Using SevenNet-l3i5 in SevenNet, we calculated the mean nearest-neighbour distance, density and formation energy of 12 crystals that contain nitrogen, and the results are collected in the table below. Unlike the other columns, the mean atomic mass was not calculated but simply read off the chemical formula.

| crystal | structure | mean atomic mass (u) | mean nearest-neighbour distance (Å) | density (g/cm³) | formation energy (eV/atom) |
|---|---|---|---|---|---|
| Li16Ta2N8O | R-3 | 22.3 | 2.0202 | 3.8 | −0.9495 |
| CaGeN2 | I-42d | 35.2 | 2.0225 | 4.3 | −0.6672 |
| Cu4NCl | P-43m | 50.6 | 1.9066 | 5.1 | 0.2980 |
| Sc3InN4 | R-3m | 38.2 | 2.2760 | 5.3 | −1.3914 |
| Ba2VBiN4 | P4mm | 73.8 | 2.2678 | 6.7 | −0.4731 |
| Zr7NbN8 | C2/m | 52.7 | 2.2746 | 7.2 | −1.6225 |
| HfTiCN | P4/mmm | 63.1 | 2.2072 | 9.3 | −1.3261 |
| HfV2N3 | P-3m1 | 53.7 | 2.0972 | 9.4 | −1.3180 |
| ZrWN | P4/nmm | 96.4 | 2.2915 | 11.1 | −0.2004 |
| Ta2NbN3 | P3 | 82.8 | 2.0967 | 11.8 | −1.1632 |
| Ta2CrN3 | Immm | 76.0 | 2.1112 | 12.3 | −0.7314 |
| VW2N3 | R32 | 76.8 | 2.1540 | 12.9 | −0.4811 |

A higher mean atomic mass tends to go with a higher density in this table. The comparison of Ba2VBiN4 with HfV2N3 goes against the trend. With 73.8 u to 53.7 u, Ba2VBiN4 has the higher mean atomic mass, but with 6.7 g/cm³ to 9.4 g/cm³, its density is the lower of the two. The volume per atom explains why Ba2VBiN4 falls behind HfV2N3 on density despite its heavier atoms. At 18.2 Å³ against 9.5 Å³, the extra room more than offsets the extra mass. No crystal in the table has a density above that of VW2N3, which comes to 12.9 g/cm³, and none falls below that of Li16Ta2N8O, at 3.8 g/cm³.